For 11 films with (010) faces that contain tin, the surface energy relative to the bulk and H2, electron affinity and band gap were calculated with PBEsol using GPAW, and the values are given below.

\begin{tabular}{lrrrrr}
\hline
crystal & crystal structure & film & surface energy against bulk and H2 (J/m²) & electron affinity (eV) & band gap (eV) \\
\hline
SiGe2Sn(010) & Fmm2 & 4.9 Å, H-capped & 0.455 & 3.68 & 1.297 \\
Ge5Sn(010) & Imm2 & 12.4 Å, H-capped & 0.385 & 3.94 & 0.240 \\
SiSn(010) & Amm2 & 12.7 Å, H-capped & 0.361 & 3.63 & 0.847 \\
SiGe4Sn(010) & Imm2 & 4.1 Å, H-capped & 0.329 & 3.37 & 1.341 \\
Si2Sn(010) & Imm2 & 12.3 Å, H-capped & 0.320 & 3.90 & 0.527 \\
Si3Sn(010) & Fmm2 & 9.6 Å, H-capped & 0.310 & 3.83 & 0.685 \\
Si3GeSn2(010) & Imm2 & 8.3 Å, H-capped & 0.278 & 3.75 & 0.635 \\
Si2Ge3Sn(010) & Imm2 & 12.1 Å, H-capped & 0.273 & 3.62 & 0.546 \\
Si4GeSn(010) & Cm & 4.0 Å, H-capped & 0.226 & 3.04 & 1.951 \\
Si5Sn(010) & Imm2 & 17.8 Å, H-capped & 0.188 & 3.84 & 0.416 \\
Ge2SnC3(010) & Imm2 & 20.0 Å, H-capped & -0.248 & 2.78 & 1.437 \\
\hline
\end{tabular}

Where the electron affinity is larger, the band gap is mostly smaller. An exception is found in SiGe2Sn(010) and Si2Ge3Sn(010): the electron affinity of SiGe2Sn(010) is larger (3.68 eV against 3.62 eV), yet its band gap is larger (1.297 eV against 0.546 eV).